The table lists the change in volume per atom and distance to the site's neighbours of 16 cadmium-doped crystals, calculated with GFN1-xTB in tblite.

| crystal | crystal structure | defect | change in volume (%) | mean distance to neighbours (Å) |
|---|---|---|---|---|
| GaInP2 | R3m | Cd-doped, cell of 28 atoms | 0.564 | 2.628 |
| AlGaInP3 | P3m1 | Cd-doped, +1% biaxial strain in the (0001) plane, cell of 24 atoms | 1.139 | 2.638 |
| Ga2InAs2P | P3m1 | Cd-doped, cell of 24 atoms | 2.140 | 2.643 |
| Al2Ga2AsP3 | Fmm2 | Cd-doped, cell of 32 atoms | 1.931 | 2.663 |
| Al2Ga3InAs6 | P3m1 | Cd-doped, cell of 48 atoms | 0.950 | 2.664 |
| AlGaAsP | Pmm2 | Cd-doped, cell of 32 atoms | 1.913 | 2.666 |
| Al2Ga3As5 | R3m | Cd-doped, cell of 30 atoms | 1.163 | 2.667 |
| Al4As3P | Pmm2 | Cd-doped, cell of 32 atoms | 1.958 | 2.681 |
| Al5As4P | R3m | Cd-doped, cell of 30 atoms | 2.187 | 2.683 |
| Al2GaAs3 | Imm2 | Cd-doped, cell of 30 atoms | 1.987 | 2.684 |
| Ga3AlAs4 | Cm | Cd-doped, cell of 32 atoms | 1.958 | 2.685 |
| AlGa2As3 | P6_3mc | Cd-doped, cell of 36 atoms | 1.041 | 2.685 |
| Ga6SbAs5 | P31m | Cd-doped, cell of 36 atoms | 0.918 | 2.695 |
| Al2Ga2SbAs3 | Amm2 | Cd-doped, cell of 48 atoms | 1.067 | 2.712 |
| Al3AsP2 | C222 | Cd-doped, cell of 24 atoms | 2.554 | 2.769 |
| Ag | fcc | Cd-doped, cell of 27 atoms | -0.899 | 2.982 |

Of the crystals in the table, Cd-doped Ag has the largest distance to the site's neighbours, at 2.982 Å, and Cd-doped GaInP2 has the smallest distance to the site's neighbours, at 2.628 Å. The data give no clear connection between distance to the site's neighbours and change in volume per atom. Of the crystals listed, 12 contain gallium. Their mean distance to the site's neighbours is 2.669 Å, while the others average 2.779 Å.